Maximum zone-centre phonon frequency without LO shift and elastic constant C33 of crystals that contain arsenic

Each of the 10 crystals that contain arsenic in this table has its maximum zone-centre phonon frequency without LO shift and elastic constant C33 given, calculated with PET-OMat-S in UPET 0.3.1.

| crystal | max. phonon at Γ, no LO shift (cm⁻¹) | C33 (GPa) |
|---|---|---|
| Al3In2As3P2 (R3m) | 431 | 126.9 |
| MgGeAsP (R3m) | 333 | 104.6 |
| CeIn2As2 (P-3m1) | 153 | 78.4 |
| Ga5InAs6 (P3m1) | 258 | 117.8 |
| Hg4As2S (P4/mmm) | 206 | 100.8 |
| SrNiAgAs2 (I-4m2) | 207 | 99.3 |
| NiAgAsBr (R3m) | 218 | 104.5 |
| LiAsSe2 (R-3m) | 264 | 68.7 |
| Al3Ga2SbAs4 (R3m) | 359 | 122.5 |
| MnAs2O6 (P-31m) | 698 | 159.9 |

Crystals with a higher maximum zone-centre phonon frequency without LO shift mostly have a higher elastic constant C33 too. LiAsSe2 and Hg4As2S go against this. LiAsSe2 has the higher maximum zone-centre phonon frequency without LO shift, 264 cm⁻¹ to 206 cm⁻¹, while its elastic constant C33 of 68.7 GPa is lower than the 100.8 GPa of Hg4As2S. The maximum zone-centre phonon frequency without LO shift ranges from 153 cm⁻¹ for CeIn2As2 up to 698 cm⁻¹ for MnAs2O6.